### Computed mean nearest-neighbour distance and longitudinal speed of sound for crystals of space group P31m

For 12 crystals of space group P31m, the mean nearest-neighbour distance and longitudinal speed of sound have been calculated with PET-OMAD-S, using UPET. The results are collected in the table below.

```
crystal        mean nearest-neighbour distance (Å)  longitudinal speed of sound (km/s)
AlB5N6                                        1.59                               14.02
Al5BN6                                        1.76                               10.94
Y2Ga3InN6                                     2.01                                5.83
TaVCN                                         2.13                                7.00
HfTaN                                         2.18                                5.04
Al6As5N                                       2.22                                5.97
Ga6As5N                                       2.24                                4.85
Zn3Hg3TeSe2S3                                 2.42                                3.54
PdSiGe                                        2.46                                4.73
Mg6Te2SeS3                                    2.52                                4.47
Sr3Zn6Sb3AsP2                                 2.64                                3.89
AlGa3In2Sb6                                   2.68                                3.72
```

- Where the longitudinal speed of sound is higher, the mean nearest-neighbour distance is usually smaller.
- One departure from the trend concerns Mg6Te2SeS3 and Zn3Hg3TeSe2S3. With a longitudinal speed of sound of 4.47 km/s, Mg6Te2SeS3 lies above Zn3Hg3TeSe2S3 at 3.54 km/s, but its mean nearest-neighbour distance, 2.52 Å, is larger than that of Zn3Hg3TeSe2S3, 2.42 Å.
- The 4 crystals that contain aluminium have a mean longitudinal speed of sound of 8.66 km/s, compared with 4.92 km/s for the others.
- The highest longitudinal speed of sound in the table belongs to AlB5N6 (14.02 km/s), the lowest to Zn3Hg3TeSe2S3 (3.54 km/s).